**The elastic constant C11 and volume per atom of crystals that contain nickel**

Here we look at 11 crystals that contain nickel. For each one, the table gives the elastic constant C11 and volume per atom, calculated with PET-OMat-S using UPET.

| crystal | C11 (GPa) | volume per atom (Å³) |
|---|---|---|
| Co2Ni (I4/mmm) | 336.62 | 10.81 |
| FeNi2 (I4/mmm) | 315.94 | 11.03 |
| Fe2Co5Ni (P4/mmm) | 295.37 | 11.07 |
| NiCu6Pt (P4/mmm) | 206.93 | 12.18 |
| FeCoNiPd (R3m) | 260.70 | 12.36 |
| MnNi5Pt6 (P4/mmm) | 379.71 | 13.26 |
| CeZrNi4 (F-43m) | 175.32 | 14.80 |
| Ni3Pt3Sb2 (P-4m2) | 201.33 | 15.13 |
| BaLaNi2S6 (Fm-3m) | 128.74 | 19.49 |
| Sr2NiWS6 (Fm-3m) | 78.06 | 20.91 |
| SrTiNi2Bi2 (R3m) | 120.83 | 23.07 |

As a general tendency, the volume per atom is smaller where the elastic constant C11 is higher. The trend is not followed by MnNi5Pt6 and Fe2Co5Ni. The elastic constant C11 of MnNi5Pt6 is higher (379.71 GPa, against 295.37 GPa for Fe2Co5Ni), while the volume per atom of MnNi5Pt6, at 13.26 Å³, is larger than the 11.07 Å³ of Fe2Co5Ni.